Each row holds one of 11 crystals that contain molybdenum, together with its density and volume per atom. The values come from PBEsol calculations run in VASP.

\begin{tabular}{lrrr}
\hline
crystal & structure & density (g/cm³) & volume per atom (Å³) \\
\hline
Ti2Al5Mo & Pmm2 & 4.416 & 15.350 \\
KCuMoN2 & P-4m2 & 4.659 & 16.155 \\
VMo4Si10 & I4/mmm & 6.028 & 13.142 \\
Ti4MoC2N3 & R3m & 6.099 & 9.624 \\
IrMo3O8 & P2/m & 7.605 & 11.065 \\
TiNb2Mo3N6 & P3m1 & 8.373 & 10.009 \\
VMo3N4 & P2/m & 8.646 & 9.479 \\
Zr3GaMo3Sn & R3 & 8.676 & 17.942 \\
WMoC & Pnc2 & 13.162 & 12.272 \\
Ta3MoC2 & P3m1 & 13.811 & 13.282 \\
WMo & Imma & 14.958 & 15.530 \\
\hline
\end{tabular}

Sorting the entries by volume per atom does not put them in any recognisable order of density. To obtain a density, divide the mean atomic mass by the volume per atom. If the mass is in u and the volume in Å³, a factor of 1.6605 turns this into g/cm³. Of the entries, 3 contain titanium. Their mean density is 6.296 g/cm³, while the remaining crystals average 9.693 g/cm³. VMo4Si10 and Ta3MoC2 have nearly the same volume per atom (13.142 Å³ and 13.282 Å³) but clearly different density: 6.028 g/cm³ against 13.811 g/cm³.